Calculations with r2SCAN in the unnamed plane-wave code provided the bulk modulus, mean nearest-neighbour distance and elastic constant C44 for the 9 crystals of space group P3m1 that contain boron in the following table.

<table>
<tr><th>crystal</th><th>bulk modulus (GPa)</th><th>mean nearest-neighbour distance (Å)</th><th>C44 (GPa)</th></tr>
<tr><td>GaBSb2</td><td>69.5</td><td>2.4064</td><td>39.70</td></tr>
<tr><td>InBPN</td><td>137.2</td><td>1.8199</td><td>51.78</td></tr>
<tr><td>GaBP2</td><td>113.0</td><td>2.0833</td><td>68.66</td></tr>
<tr><td>AlGaBN3</td><td>232.3</td><td>1.7325</td><td>110.01</td></tr>
<tr><td>AlGaBAs3</td><td>84.7</td><td>2.2677</td><td>49.79</td></tr>
<tr><td>AlB2Sb2As</td><td>89.9</td><td>2.2414</td><td>56.31</td></tr>
<tr><td>B2PN</td><td>224.2</td><td>1.6965</td><td>176.56</td></tr>
<tr><td>WMoB</td><td>284.2</td><td>2.1628</td><td>170.48</td></tr>
<tr><td>TiNbB</td><td>139.7</td><td>2.2285</td><td>46.32</td></tr>
</table>

Of all entries, GaBSb2 has the largest mean nearest-neighbour distance (2.4064 Å) and B2PN the smallest (1.6965 Å). On the whole, the mean nearest-neighbour distance runs against the elastic constant C44, with a higher elastic constant C44 usually accompanied by a smaller mean nearest-neighbour distance. One case against the tendency: WMoB, with a higher elastic constant C44 than InBPN (170.48 GPa against 51.78 GPa), has a mean nearest-neighbour distance of 2.1628 Å, which is larger than the 1.8199 Å of InBPN.